Crystals of space group C2/m: minimum direct gaps

Below are minimum direct gaps of 6 crystals of space group C2/m. None of the values is measured. They were computed in SIESTA with PBE+D3. Before these calculations, each structure was relaxed with PBEsol. Mean atomic mass is derived from the formula. It is not an output of the calculations.

```
crystal    mean atomic mass (u)  minimum direct gap (eV)
Al2O3                     20.39                    4.846
Li2ZnGeO4                 26.99                    2.900
Ga4GeO8                   36.89                    2.240
Na2Ag3Cl5                 54.68                    2.084
Ga2O3                     37.49                    2.231
Mg5ZnO6                   23.57                    3.761
```

The order by mean atomic mass is the order by minimum direct gap turned upside down. The largest minimum direct gap belongs to Al2O3, at 4.846 eV. The smallest belongs to Na2Ag3Cl5, at 2.084 eV.